Computed values of longitudinal speed of sound, mean nearest-neighbour distance and lattice parameter c for crystals of the NiAs type

Listed here are 15 crystals of the NiAs type together with their longitudinal speed of sound, mean nearest-neighbour distance and lattice parameter c, each calculated with PBEsol in GPAW.

```
crystal  longitudinal speed of sound (km/s)  mean nearest-neighbour distance (Å)   c (Å)
ZrSe                                    5.7                               2.7212  7.3621
HfC                                     5.8                               2.3551  5.7310
AuSn                                    3.2                               2.8233  5.5734
TaAs                                    5.2                               2.6097  7.0292
ScN                                     9.4                               2.2593  5.4638
MnTe                                    3.2                               2.7708  6.2014
HgTe                                    2.7                               3.0223  7.2813
GeSn                                    3.3                               2.8725  7.1818
WN                                      6.8                               2.1734  5.7508
ScSe                                    5.5                               2.7115  6.6017
AlAs                                    5.5                               2.6250  5.9748
HfSe                                    4.8                               2.7050  7.4040
PdTe                                    4.0                               2.7778  5.6115
PbS                                     3.5                               2.9657  7.2695
SiGe                                    5.1                               2.6099  5.7986
```

The longitudinal speed of sound ranges from 2.7 km/s for HgTe to 9.4 km/s for ScN. The mean nearest-neighbour distance and the longitudinal speed of sound tend to move in opposite directions: where the mean nearest-neighbour distance is larger, the longitudinal speed of sound is mostly lower. ZrSe and SiGe run against this tendency. ZrSe has the larger mean nearest-neighbour distance of the two (2.7212 Å against 2.6099 Å), yet its longitudinal speed of sound is higher (5.7 km/s against 5.1 km/s). Another exception concerns PbS and MnTe. Of the two, PbS has the larger mean nearest-neighbour distance, 2.9657 Å as opposed to 2.7708 Å. Its longitudinal speed of sound, however, is higher than that of MnTe, at 3.5 km/s against 3.2 km/s. The 3 crystals that contain tellurium have a mean longitudinal speed of sound of 3.3 km/s, the remaining ones a mean of 5.3 km/s.